Using the unnamed code at the r2SCAN level, we computed the density, bulk modulus, formation energy and mean nearest-neighbour distance of 7 crystals of three elements. The table collects these results.

```
crystal          structure  density (g/cm³)  bulk modulus (GPa)  formation energy (eV/atom)  mean nearest-neighbour distance (Å)
MgMnF6               Fm-3m              3.0                  87                     -3.1134                               1.8218
BaZrO3    cubic perovskite              6.2                 163                     -3.5995                               2.2767
Hg4SeS3                 Cm              7.5                  55                     -0.2284                               2.5733
NbMoN2                Imm2              8.6                 349                     -0.8964                               2.1920
Al3GaPt2             Pn-3m              8.7                 142                     -0.8944                               2.5578
AlNi2W             Heusler             10.8                 231                     -0.1390                               2.5389
Ta3NbC4             I4/mmm             12.7                 333                     -0.7299                               2.2267
```

Of the crystals in the table, Ta3NbC4 has the highest density, 12.7 g/cm³, and MgMnF6 has the lowest, 3.0 g/cm³. Compare the formation energy with the density: where one is higher, the other is usually higher too. The tendency does not hold for Hg4SeS3 and Al3GaPt2. The formation energy of Hg4SeS3 is higher, -0.2284 eV/atom against -0.8944 eV/atom, but its density, 7.5 g/cm³, is lower than that of Al3GaPt2, 8.7 g/cm³.